# Calculated density, volume per atom, elastic constant C44 and Debye temperature for crystals that contain silver

Below are density, volume per atom, elastic constant C44 and Debye temperature for 6 crystals that contain silver. All numbers come from LDA calculations run in VASP.

```
crystal             density (g/cm³)  volume per atom (Å³)  C44 (GPa)  elastic Debye temperature (K)
CaAgAs (P6_3/mmc)               5.9                20.846         32                          297.9
SrAgAs (P6_3/mmc)               6.4                23.286         33                          282.1
BaAgAs (P6_3/mmc)               6.9                25.857         32                          252.3
Fe3Ag (Cu3Au type)              9.5                11.989        133                          422.3
CdAg (P4/mmm)                  10.5                17.492         62                          195.2
NiAg (WC type)                 10.5                13.156         45                          336.9
```

The series CaAgAs 32 GPa, SrAgAs 33 GPa, BaAgAs 32 GPa follows one element down its group, and the elastic constant C44 goes up and down. Crystals with a larger volume per atom mostly have a lower elastic constant C44, though not in every case.

Not every pair fits. SrAgAs has 23.286 Å³ for the volume per atom and CaAgAs has 20.846 Å³, but the elastic constant C44 of SrAgAs (33 GPa) is higher than that of CaAgAs (32 GPa). Mean elastic constant C44: 32 GPa for the 3 crystals that contain arsenic, 80 GPa for all others. Densities from LDA are usually slightly too high, because its volumes are slightly smaller than measured.